### Minimum optical phonon frequency and band gap of crystals of space group P-43m that contain phosphorus

Calculations with PBE, run in GPAW, provide the minimum optical phonon frequency and band gap of the 9 crystals of space group P-43m that contain phosphorus in the table below.

```
crystal    min. optical phonon at Γ (cm⁻¹)  band gap (eV)
BaNaIn3P4                               61            0.0
Al4PN3                                 238            0.0
NaCaIn3P4                               62            0.5
In4As3P                                 53            0.0
Y3ZnTlP4                                51            1.0
Al4As3P                                100            1.4
NaSrIn3P4                               62            0.3
Al4Sb3P                                 71            0.8
InB3P4                                 129            0.0
```

The lowest minimum optical phonon frequency belongs to Y3ZnTlP4 (51 cm⁻¹), the highest minimum optical phonon frequency to Al4PN3 (238 cm⁻¹). The data give no clear link between the band gap and the minimum optical phonon frequency.